# Survey of crystals that contain manganese: maximum atomic spin moments

For 11 crystals that contain manganese, the maximum atomic spin moments were calculated with r2SCAN+rVV10, using the unnamed plane-wave code. The table collects the results. The geometries are those obtained by relaxing each crystal with PBE. Mean atomic masses are given by the formula of each crystal and are not results of the calculations.

| crystal | structure | mean atomic mass (u) | max. spin moment of an atom (μB) |
|---|---|---|---|
| MnPbSe2 | I4_1/amd | 105.0 | 4.442 |
| MgMnSe2 | Fd-3m | 59.3 | 4.442 |
| MnCdSe2 | I4_1/amd | 81.3 | 4.430 |
| MgMnF4 | P4/mmm | 25.9 | 4.387 |
| CaMnF4 | I4/mcm | 28.5 | 4.215 |
| MnZnS2 | Cm | 46.1 | 4.084 |
| Mn5Pt2Re | P4/mmm | 106.4 | 3.777 |
| MnFeNi | I4mm | 56.5 | 3.242 |
| MnCrAlSb | P2_1 | 63.9 | 2.936 |
| Mn3RuN | C2 | 56.0 | 2.778 |
| Mn3Zn2Cr3C2 | P-4m2 | 47.6 | 2.708 |

For these crystals, the maximum atomic spin moment and the mean atomic mass appear unrelated. The maximum atomic spin moment hardly separates MgMnSe2 from MgMnF4 (4.442 μB against 4.387 μB). Their mean atomic masses, 59.3 u and 25.9 u, differ clearly.